Table of mean nearest-neighbour distance and band gap for single layers that contain nitrogen

18 single layers that contain nitrogen were calculated with PBE in VASP. The table gives their mean nearest-neighbour distance and band gap.

| crystal | mean nearest-neighbour distance (Å) | band gap (eV) |
|---|---|---|
| Ge2BrN | 2.159 | 0.728 |
| WBrN | 2.257 | 0.000 |
| HfPbPN | 2.406 | 0.000 |
| SbAs3N4 | 1.929 | 1.681 |
| AlB3N4 | 1.501 | 4.074 |
| Ge2NCl | 2.132 | 0.666 |
| Al3BN4 | 1.624 | 2.946 |
| HfNCl | 2.330 | 2.364 |
| B2PN | 1.564 | 1.731 |
| NbBrN | 2.291 | 0.000 |
| GaAl3N4 | 1.811 | 2.779 |
| AsN | 1.901 | 1.909 |
| WIN | 2.329 | 0.000 |
| TaBrN | 2.292 | 0.000 |
| WNCl | 2.202 | 0.000 |
| GeBrN | 2.183 | 1.479 |
| ZrBrN | 2.361 | 1.807 |
| Ga3AlN4 | 1.828 | 2.416 |

The mean nearest-neighbour distance and the band gap tend to move in opposite directions across the table. HfNCl and Ge2NCl go against this: HfNCl has the larger mean nearest-neighbour distance (2.330 Å against 2.132 Å), yet its band gap is larger, 2.364 eV against 0.666 eV. 4 entries contain aluminium. Their band gap averages 3.054 eV, compared with 0.883 eV for the others.